## Crystals of space group Cm that contain arsenic: lattice parameter c, band gap and lattice parameter b

The following table gives lattice parameter c, band gap and lattice parameter b for 7 crystals of space group Cm that contain arsenic, as calculated by VASP 6.6.1 at the AM05 level.

```
crystal         c (Å)  band gap (eV)  b (Å)
TaNbAsP        6.7650          0.000  3.373
Ga3InSb2AsP    7.2796          0.000  4.206
Ta2AsP         6.7463          0.000  3.359
Nb2AsP         6.7957          0.000  3.380
AlGa2InSb2AsP  7.2851          0.390  4.210
Al3InSb2AsP    7.3000          0.772  4.225
GaAlAs2        6.5877          0.962  4.007
```

A larger lattice parameter b mostly goes with a larger lattice parameter c. The tendency does not hold for GaAlAs2 compared with TaNbAsP. Although GaAlAs2 has the larger lattice parameter b (4.007 Å, against 3.373 Å for TaNbAsP), its lattice parameter c of 6.5877 Å is smaller than the 6.7650 Å of TaNbAsP. For the 3 entries that contain indium, the mean lattice parameter b is 4.214 Å. It is 3.530 Å for all other entries.